**Band gaps calculated for crystals that contain iodine**

For 12 crystals that contain iodine we have calculated the band gaps with PW91, using FLEUR MaX-R8.1, and the results are collected in the following table. The geometry of each crystal comes from an earlier relaxation with PBEsol, which is a different method from the one used here. One column stands apart: the mean atomic mass is fixed by the formula and is not a result of the calculations.

| crystal | mean atomic mass (u) | band gap (eV) |
|---|---|---|
| CsCuI3 (P6_3/mmc) | 115.4 | 0.0 |
| Ag2AuI3 (P-3m1) | 132.2 | 0.0 |
| Cs2LiAsI6 (P4/mmm) | 110.9 | 0.0 |
| MgGaSe2I (P2/m) | 75.8 | 0.4 |
| MgInSe2I (P2/m) | 84.8 | 0.6 |
| InTl2I3 (Cmmm) | 150.7 | 0.9 |
| MgScSe2I (P2/m) | 70.8 | 1.1 |
| CuI (wurtzite) | 95.2 | 1.3 |
| BaNa4S2I2 (P4/mmm) | 60.8 | 2.0 |
| KLiAgI3 (Pmm2) | 89.1 | 2.6 |
| NaI (rock salt) | 74.9 | 3.7 |
| Na4ICl3 (Pm-3m) | 40.7 | 4.6 |

Crystals with a higher mean atomic mass tend to have a smaller band gap, though the rule is not without exceptions. InTl2I3 is an exception: its mean atomic mass is higher than that of Cs2LiAsI6 (150.7 u against 110.9 u), yet its band gap is larger, 0.9 eV against 0.0 eV. The same kind of exception appears when CuI is set beside MgGaSe2I. Here CuI has the higher mean atomic mass (95.2 u, compared with 75.8 u), and yet its band gap is larger (1.3 eV, compared with 0.4 eV). The band gaps here come from PW91, which usually gives values smaller than measured ones.